For 8 crystals that contain nitrogen we calculated the formation energy and volume per atom with PBEsol, using VASP 6.6.1, and collected the results in the table below.

| crystal | formation energy (eV/atom) | volume per atom (Å³) |
|---|---|---|
| TiNF (half-Heusler) | −1.93 | 9.652 |
| Y2ScAlN4 (P4mm) | −1.62 | 12.387 |
| LaN (rock salt) | −1.42 | 18.064 |
| Sc2Al3Ga2N7 (Cm) | −1.17 | 9.544 |
| YAl3Ga3InN8 (Pm) | −0.90 | 12.218 |
| Ga3AlN4 (Cm) | −0.85 | 11.138 |
| WMo2N3 (Cmc2_1) | −0.56 | 9.856 |
| KCuWN2 (P-4m2) | 0.04 | 16.517 |

KCuWN2 has the highest formation energy in the table, at 0.04 eV/atom. The lowest formation energy belongs to TiNF, at −1.93 eV/atom. In this table the formation energy and the volume per atom show no clear relation.